# Selected point defects in crystals that contain cobalt: calculated maximum atomic spin moment and density of states near the Fermi level

The 11 point defects in crystals that contain cobalt below are listed with their maximum atomic spin moment and density of states near the Fermi level, computed by LDA in VASP. The geometries were taken from a prior relaxation with PBEsol.

```
crystal	crystal structure	defect	max. spin moment of an atom (μB)	DOS within 0.4 eV of the Fermi level (states/eV per atom)
Fe9CoPt2	P2/m	11.1% Mn	2.805	1.06
FeCoPt2	Cmmm	25% Ni	2.804	1.16
Fe2Co3Ni3	P-4m2	16.7% Pd	2.670	1.04
MnAlCo2	Heusler	Cu-doped, cell of 32 atoms	2.577	0.83
FeCo2Si	Heusler	Al-doped, cell of 32 atoms	2.486	1.22
Mn2CoNiP2	P2_1/m	25% Fe	2.181	0.76
CoPt	P4/mmm	Pt vacancy, cell of 31 atoms	1.773	1.36
Co	fcc	Ca-doped, cell of 27 atoms	1.583	1.22
Co3Rh	Cu3Au type	Au-doped, cell of 32 atoms	1.572	1.53
Co6Ru	C2/m	16.7% Al	1.217	1.45
Co3IrRu	Cm	25% Cu	1.085	1.53
```

No crystal in the table exceeds Fe9CoPt2 with 11.1% Mn in maximum atomic spin moment (2.805 μB), and none falls below Co3IrRu with 25% Cu (1.085 μB). A larger maximum atomic spin moment mostly goes with a lower density of states near the Fermi level in these crystals. Counter to this, FeCoPt2 with 25% Ni combines a larger maximum atomic spin moment than Mn2CoNiP2 with 25% Fe (2.804 μB against 2.181 μB) with a higher density of states near the Fermi level (1.16 states/eV per atom against 0.76 states/eV per atom). Similar maximum atomic spin moment does not imply similar density of states near the Fermi level: Ca-doped Co and Au-doped Co3Rh have values of maximum atomic spin moment of 1.583 μB and 1.572 μB, yet values of density of states near the Fermi level of 1.22 states/eV per atom and 1.53 states/eV per atom.